# Density of states near the Fermi level and formation energy of crystals that contain chromium

The calculations cover 19 crystals that contain chromium. They were run with r2SCAN in VASP. The table collects the resulting density of states near the Fermi level and formation energy. Calculations of this kind do not show whether all of these crystals can be made. Some of them exist only on paper.

| crystal | DOS within 0.2 eV of the Fermi level (states/eV per atom) | formation energy (eV/atom) |
|---|---|---|
| Cr3Pt (P6_3/mmc) | 1.00 | 0.227 |
| CrMoSiC (R3m) | 0.79 | −0.008 |
| VCrAs2 (Pmc2_1) | 0.76 | −0.301 |
| CrFeCo2N4 (Cm) | 0.68 | −0.112 |
| Cr3NiPb4 (P-3m1) | 0.62 | 0.321 |
| Cr6InSi (Pm-3) | 0.61 | 0.245 |
| NbCrN2 (P-6m2) | 0.56 | −0.785 |
| VCrB2 (Amm2) | 0.52 | −0.655 |
| CrB (I4_1/amd) | 0.50 | −0.396 |
| NbCrN2 (P4/mmm) | 0.47 | −0.882 |
| CrW7 (C2/m) | 0.45 | 0.075 |
| Cr2AlN (P6_3/mmc) | 0.43 | −0.393 |
| YCr2B6 (Immm) | 0.42 | −0.538 |
| TaCrN2 (P4/mmm) | 0.41 | −0.953 |
| TaCrWN3 (P3m1) | 0.41 | −0.686 |
| Nb2Cr2CN (P4mm) | 0.41 | −0.570 |
| Li2CrSe2 (P-4m2) | 0.41 | −1.032 |
| Nb2CrCN2 (P-3m1) | 0.27 | −0.911 |
| Na2TiCrO6 (P4/mmm) | 0.24 | −2.167 |

Crystals with a higher formation energy mostly have a higher density of states near the Fermi level as well. This is a tendency, not a strict rule. Compare Cr2AlN with NbCrN2 (P-6m2). The formation energy of Cr2AlN is higher, −0.393 eV/atom against −0.785 eV/atom. But the density of states near the Fermi level of Cr2AlN is lower, 0.43 states/eV per atom against 0.56 states/eV per atom. Nb2Cr2CN and NbCrN2 (P4/mmm) give another counterexample. Here Nb2Cr2CN has a higher formation energy than NbCrN2 (P4/mmm), at −0.570 eV/atom versus −0.882 eV/atom. But the density of states near the Fermi level of Nb2Cr2CN is lower, at 0.41 states/eV per atom versus 0.47 states/eV per atom. The highest formation energy in the table is that of Cr3NiPb4. The lowest is that of Na2TiCrO6.